Below are 16 crystals of space group I2_12_12_1. The columns give their density and volume per atom. These values come from MACE-MPA-0 calculations in MACE 0.3.16. Mean atomic mass is taken from the formula. It is not part of the computed results.

```
crystal   mean atomic mass (u)  density (g/cm³)  volume per atom (Å³)
LiInTeSe                    82            4.526                 30.11
ZnSiBiSb                   106            5.926                 29.72
GaAuAsCl                    94            5.483                 28.55
SiSn                        73            4.463                 27.31
Na2MgSeS                    36            2.210                 27.25
GeSeS                       61            3.776                 26.92
GaInAsP                     73            4.807                 25.08
MgGeAsP                     51            3.537                 23.80
MgSiAsP                     40            2.921                 22.49
InAgSeO                     79            6.103                 21.61
AlBSbP                      48            4.069                 19.44
SiGePbC                     80            6.901                 19.25
LaTiS2N                     53            4.839                 18.18
LaHfNO2                     73            8.633                 13.98
MgZnSiO4                    26            3.655                 11.80
BeSiCO                      16            2.894                  9.34
```

LaHfNO2 has the highest density in the table, at 8.633 g/cm³. Na2MgSeS has the lowest, at 2.210 g/cm³. Crystals with a higher mean atomic mass mostly have a higher density as well. This is a tendency, not a strict rule. Compare LiInTeSe with LaHfNO2. The mean atomic mass is higher for LiInTeSe, at 82 u against 73 u. The density of LiInTeSe, 4.526 g/cm³, is nevertheless lower than that of LaHfNO2, 8.633 g/cm³. Density is mean atomic mass over volume per atom. The atoms of LiInTeSe are heavier than those of LaHfNO2. But they take up more room, 30.11 Å³ against 13.98 Å³. The larger volume wins. Hence LiInTeSe is the less dense crystal. Split the table by whether the crystals contain magnesium. The 4 that do have a mean density of 3.081 g/cm³. The rest have 5.202 g/cm³. Whether each of these crystals can be made remains open. Such calculations do not answer it. Some exist only on paper.